This table holds the defect formation energy, maximum shift of a host atom and outward shift of the neighbours of 9 point defects in crystals that contain niobium, calculated with MACE-MPA-0 in MACE 0.3.16.

```
crystal      crystal structure                                                                 defect  defect formation energy (eV)  max. shift of a host atom (Å)  mean outward shift of neighbours (Å)
NbMo                      Cmmm  Mo vacancy, −1.5% biaxial strain in the (100) plane, cell of 31 atoms                          2.85                           0.06                                   0.0
TiTa2NbAl12               Pmmm                      Ta-on-Al antisite (site 6 of 6), cell of 32 atoms                          1.37                           0.04                                   0.0
Ta5NbC3                     Cm                             Ta vacancy (site 2 of 5), cell of 35 atoms                          4.39                           0.07                                   0.0
NbAl10Mo                   R-3                                    Al-on-Mo antisite, cell of 48 atoms                          2.27                           0.09                                   0.1
Nb2CN                     R-3m                                            C vacancy, cell of 27 atoms                          0.66                           0.11                                   0.1
NbAlO4                    Pbcn                                    Nb-on-Al antisite, cell of 48 atoms                          0.76                           0.17                                   0.1
TaNb3Sb4                  Pmm2                                    Sb-on-Ta antisite, cell of 32 atoms                          1.58                           0.19                                   0.1
TiNbCN                     R3m                                            C vacancy, cell of 27 atoms                          0.80                           0.18                                   0.1
YNbO4                     P2_1                              O vacancy (site 1 of 4), cell of 23 atoms                          4.64                           0.49                                   0.3
```

Of all entries, the O vacancy in YNbO4 comes out with the largest maximum shift of a host atom (0.49 Å). The smallest maximum shift of a host atom is that of the Ta-on-Al antisite in TiTa2NbAl12, at 0.04 Å. Sorting by outward shift of the neighbours roughly sorts by maximum shift of a host atom too, since larger outward shifts of the neighbours tend to come with larger maximum shifts of a host atom.

For these energies the defects are neutral, and atoms are added or removed by exchange with the pure elements.